Calculated values of mean nearest-neighbour distance and surface energy for films with (0001) faces

The following table gives the mean nearest-neighbour distance and surface energy for 12 films with (0001) faces. These values come from PBEsol calculations carried out in the unnamed plane-wave code.

```json
[
  {"crystal": "SiO2(0001)", "crystal structure": "P3_221", "film": "12.7 Å", "mean nearest-neighbour distance (Å)": 1.60, "surface energy (J/m²)": 2.378},
  {"crystal": "V2O3(0001)", "crystal structure": "R-3c", "film": "4.7 Å", "mean nearest-neighbour distance (Å)": 1.81, "surface energy (J/m²)": 1.891},
  {"crystal": "Ti2O3(0001)", "crystal structure": "R-3c", "film": "9.3 Å", "mean nearest-neighbour distance (Å)": 1.93, "surface energy (J/m²)": 1.842},
  {"crystal": "Zr3C2(0001)", "crystal structure": "R-3c", "film": "8.0 Å", "mean nearest-neighbour distance (Å)": 2.24, "surface energy (J/m²)": 1.214},
  {"crystal": "Gd2O3(0001)", "crystal structure": "P-3m1", "film": "17.5 Å", "mean nearest-neighbour distance (Å)": 2.30, "surface energy (J/m²)": 0.871},
  {"crystal": "Co3Si(0001)", "crystal structure": "P6_3/mmc", "film": "3.9 Å", "mean nearest-neighbour distance (Å)": 2.35, "surface energy (J/m²)": 2.542},
  {"crystal": "InNi3(0001)", "crystal structure": "P6_3/mmc", "film": "10.4 Å", "mean nearest-neighbour distance (Å)": 2.50, "surface energy (J/m²)": 1.776},
  {"crystal": "Cu(0001)", "crystal structure": "hcp", "film": "10.3 Å", "mean nearest-neighbour distance (Å)": 2.51, "surface energy (J/m²)": 1.677},
  {"crystal": "Mg3P2(0001)", "crystal structure": "P-3m1", "film": "13.0 Å", "mean nearest-neighbour distance (Å)": 2.56, "surface energy (J/m²)": 0.745},
  {"crystal": "Cu3Sn(0001)", "crystal structure": "P6_3/mmc", "film": "4.2 Å", "mean nearest-neighbour distance (Å)": 2.57, "surface energy (J/m²)": 1.159},
  {"crystal": "EuCd2As2(0001)", "crystal structure": "P-3m1", "film": "21.3 Å", "mean nearest-neighbour distance (Å)": 2.75, "surface energy (J/m²)": 0.537},
  {"crystal": "InAuSn(0001)", "crystal structure": "R-3m", "film": "22.9 Å", "mean nearest-neighbour distance (Å)": 2.84, "surface energy (J/m²)": 0.500}
]
```

InAuSn(0001) has the largest mean nearest-neighbour distance in the table, and SiO2(0001) has the smallest mean nearest-neighbour distance. A higher surface energy is, in most cases, accompanied by a smaller mean nearest-neighbour distance. Compared with Ti2O3(0001), Co3Si(0001) has a higher surface energy (2.542 J/m² against 1.842 J/m²) but a larger mean nearest-neighbour distance (2.35 Å against 1.93 Å), contrary to the trend.